I used VASP with rev-vdW-DF2 to calculate the densities of 10 crystals of four elements, and the table lists the results. I obtained the mean atomic mass from the formula, not from the calculations.

| crystal | structure | density (g/cm³) | mean atomic mass (u) |
|---|---|---|---|
| Al2B2SbN3 | P-6m2 | 3.5 | 29.9 |
| HfZnGa2O6 | P-6m2 | 6.8 | 47.9 |
| CoRuSb2O6 | P4mm | 6.5 | 50.0 |
| Nb2ReMoS8 | Pmm2 | 5.5 | 60.4 |
| Si2Sb2Te3S3 | P1 | 4.6 | 77.9 |
| VMoTe2Se2 | P-6m2 | 6.8 | 93.3 |
| LuZnTlC2 | P-4m2 | 8.6 | 93.8 |
| Nb2Mo2Te5Se3 | P3m1 | 7.2 | 104.4 |
| ReMoTe3S | P3m1 | 8.3 | 116.2 |
| TiWMo2Te8 | Cm | 7.8 | 120.4 |

Among these crystals, the density reaches its maximum of 8.6 g/cm³ for LuZnTlC2 and its minimum of 3.5 g/cm³ for Al2B2SbN3. Where one crystal has a higher mean atomic mass than another, its density is in most cases higher too. Compared with HfZnGa2O6, Si2Sb2Te3S3 has a higher mean atomic mass, 77.9 u against 47.9 u. Its density, however, is lower: 4.6 g/cm³ for Si2Sb2Te3S3 and 6.8 g/cm³ for HfZnGa2O6. Density is mean atomic mass over volume per atom, so the heavier atoms of Si2Sb2Te3S3 are outweighed by its volume per atom of 28.127 Å³, compared with 11.785 Å³ for HfZnGa2O6. This makes Si2Sb2Te3S3 the less dense crystal. TiWMo2Te8 and LuZnTlC2 form another exception. In my results the mean atomic mass of TiWMo2Te8 is 120.4 u and that of LuZnTlC2 is 93.8 u, making it the higher mean atomic mass of the two. The density of TiWMo2Te8, however, is 7.8 g/cm³, which is lower than the 8.6 g/cm³ found for LuZnTlC2. TiWMo2Te8 is the less dense of the two even though its atoms are heavier. The reason is that they take up more room, with a volume per atom of 25.550 Å³ against 18.071 Å³ for LuZnTlC2. The mean density is 4.9 g/cm³ for the 3 crystals that contain antimony and 7.3 g/cm³ for the others. These calculations say nothing about whether every crystal listed can be made, and some exist only on paper.